# A table of mean nearest-neighbour distance, surface energy and band gap for films that contain germanium

Each row of the table is one of 10 films that contain germanium, and the columns give the mean nearest-neighbour distance, surface energy and band gap. These numbers were not measured but calculated, with r2SCAN+D3(BJ) in the unnamed code.

```json
[
  {"crystal": "GeO2(10-11)", "crystal structure": "P3_121", "film": "6.9 Å", "mean nearest-neighbour distance (Å)": 1.71, "surface energy (J/m²)": 1.48, "band gap (eV)": 2.3},
  {"crystal": "Ga2SiGeO7(010)", "crystal structure": "Cm", "film": "4.1 Å", "mean nearest-neighbour distance (Å)": 1.76, "surface energy (J/m²)": 2.08, "band gap (eV)": 1.4},
  {"crystal": "SiGeO4(010)", "crystal structure": "Cmmm", "film": "9.2 Å", "mean nearest-neighbour distance (Å)": 1.79, "surface energy (J/m²)": 1.62, "band gap (eV)": 2.8},
  {"crystal": "ThGeO4(100)", "crystal structure": "I4_1/amd", "film": "10.9 Å", "mean nearest-neighbour distance (Å)": 1.85, "surface energy (J/m²)": 1.01, "band gap (eV)": 4.4},
  {"crystal": "MgGeN2(11-20)", "crystal structure": "P3m1", "film": "9.7 Å", "mean nearest-neighbour distance (Å)": 1.85, "surface energy (J/m²)": 1.43, "band gap (eV)": 1.2},
  {"crystal": "ZnGeO3(10-11)", "crystal structure": "R-3", "film": "16.5 Å", "mean nearest-neighbour distance (Å)": 1.85, "surface energy (J/m²)": 1.80, "band gap (eV)": 2.5},
  {"crystal": "Ag2GeTeS2(010)", "crystal structure": "Imm2", "film": "17.8 Å", "mean nearest-neighbour distance (Å)": 2.37, "surface energy (J/m²)": 0.42, "band gap (eV)": 0.5},
  {"crystal": "Zn2GeSnAs4(100)", "crystal structure": "I-4", "film": "8.6 Å", "mean nearest-neighbour distance (Å)": 2.44, "surface energy (J/m²)": 1.05, "band gap (eV)": 0.3},
  {"crystal": "Ag2HgGeSe4(100)", "crystal structure": "I-42m", "film": "11.8 Å", "mean nearest-neighbour distance (Å)": 2.44, "surface energy (J/m²)": 0.54, "band gap (eV)": 1.0},
  {"crystal": "Zr2SiGe(100)", "crystal structure": "Pmn2_1", "film": "7.6 Å", "mean nearest-neighbour distance (Å)": 2.58, "surface energy (J/m²)": 2.02, "band gap (eV)": 0.0}
]
```

There is a tendency in the table: where the mean nearest-neighbour distance is larger, the band gap is usually smaller. It is a tendency, not a strict law, so some crystals may not follow it. We can see an exception when we compare ThGeO4(100) with GeO2(10-11). ThGeO4(100) has the larger mean nearest-neighbour distance (1.85 Å against 1.71 Å), and yet its band gap of 4.4 eV is larger than the 2.3 eV of GeO2(10-11). The crystal with the largest band gap is ThGeO4(100) (4.4 eV), and the one with the smallest band gap is Zr2SiGe(100) (0.0 eV).